The table lists the minimum direct gap and volume per atom of 7 crystals of four elements, calculated with PBE in VASP 6.6.1. We take the mean atomic mass from the formula, not from the calculations.

\begin{tabular}{lrrrr}
\hline
crystal & structure & mean atomic mass (u) & minimum direct gap (eV) & volume per atom (Å³) \\
\hline
Be4CdTeS4 & R3m & 40 & 1.2 & 18.191 \\
MgZnSn4O10 & Amm2 & 45 & 1.4 & 13.583 \\
ZrHf2TiO8 & P-4m2 & 52 & 2.3 & 11.043 \\
Sr2ZrHfO6 & P4/mbm & 54 & 3.9 & 14.054 \\
KZrAgS3 & Cmcm & 56 & 0.9 & 23.604 \\
SrHf2SnO6 & P4/mmm & 66 & 3.0 & 14.156 \\
InGe2SbTe5 & Cm & 113 & 0.4 & 32.731 \\
\hline
\end{tabular}

A larger volume per atom tends to go with a smaller minimum direct gap in this table. Counter to this tendency, the minimum direct gap of Sr2ZrHfO6 (3.9 eV) is larger than that of ZrHf2TiO8 (2.3 eV), even though the volume per atom of Sr2ZrHfO6 is larger (14.054 Å³ vs 11.043 Å³). Of all entries, InGe2SbTe5 reaches the largest volume per atom (32.731 Å³), while ZrHf2TiO8 shows the smallest (11.043 Å³).